### Crystals with the spinel structure: calculated lattice parameter a and transverse speed of sound

Listed below are the calculated lattice parameter a and transverse speed of sound of 16 crystals with the spinel structure. The calculations were done with MACE-MPA-0 in MACE.

\begin{tabular}{lrr}
\hline
crystal & a (Å) & transverse speed of sound (km/s) \\
\hline
PdRh2O4 & 8.7938 & 1.39 \\
CuRh2Te4 & 11.0655 & 1.69 \\
CaLu2S4 & 11.3000 & 1.76 \\
Cd2SnO4 & 9.3081 & 2.25 \\
ZnCo2Se4 & 10.2251 & 2.48 \\
HfZn2O4 & 8.7739 & 2.49 \\
In2CuO4 & 9.0415 & 2.53 \\
In2CdO4 & 9.3198 & 2.56 \\
Zn2SnO4 & 8.7507 & 2.80 \\
Ga2CuO4 & 8.4351 & 2.91 \\
MnGa2O4 & 8.5926 & 3.23 \\
TiNi2O4 & 8.4344 & 3.80 \\
MgGa2O4 & 8.4438 & 3.81 \\
Al2CuO4 & 8.1706 & 3.96 \\
SiSn2N4 & 8.6563 & 4.31 \\
Zr2SiN4 & 8.7325 & 4.70 \\
\hline
\end{tabular}

In most cases, a higher transverse speed of sound goes together with a smaller lattice parameter a. ZnCo2Se4 is an exception to this trend: its transverse speed of sound is higher than that of PdRh2O4 (2.48 km/s against 1.39 km/s), yet its lattice parameter a is larger (10.2251 Å against 8.7938 Å). The transverse speed of sound decreases at each step of the series Al2CuO4 3.96 km/s, Ga2CuO4 2.91 km/s, In2CuO4 2.53 km/s, in which one element moves down its group while the rest stays the same. The transverse speed of sound is highest for Zr2SiN4 (4.70 km/s) and lowest for PdRh2O4 (1.39 km/s).